### Poisson's ratio, elastic constant C13 and volume per atom for a set of crystals that contain manganese

Table contents: Poisson's ratio, elastic constant C13 and volume per atom of 12 crystals that contain manganese, from MACE-MPA-0 calculations performed with MACE 0.3.16. The synthesisability of these crystals is outside the scope of such calculations. Some have not been prepared and are known only theoretically.

```
crystal,structure,Poisson's ratio,C13 (GPa),volume per atom (Å³)
Mn3CdSe4,P3m1,0.3562,30.2,27.512
TiMnSb2,P-3m1,0.2460,55.2,21.084
Mn2AlGaPb2,P4mm,0.2597,24.7,20.019
LiMnS2,R-3m,0.2133,18.3,15.957
Mn3Al5Ag2,P4/mmm,0.3322,91.3,14.577
Ti2MnAl2FePd2,P-4m2,0.3043,107.6,13.838
MnFeNiPt,R3m,0.3003,65.4,12.924
Mn6ZnHgCN,P4/mmm,0.2573,83.9,12.126
MnNi6Pt,P4/mmm,0.2968,155.7,11.816
MnNi4Cu3,I4/mmm,0.2973,133.3,11.704
MnFeNi9Pt,P4mm,0.2941,159.4,11.616
MnCo3,P-6m2,0.2870,89.2,10.716
```

Among the listed crystals, volume per atom is largest for Mn3CdSe4 (27.512 Å³) and smallest for MnCo3 (10.716 Å³). A larger volume per atom is mostly accompanied by a lower elastic constant C13. For MnNi6Pt and MnCo3 the trend does not hold: MnNi6Pt has the larger volume per atom (11.816 Å³, 10.716 Å³ for MnCo3), and its elastic constant C13 of 155.7 GPa is higher than the 89.2 GPa of MnCo3.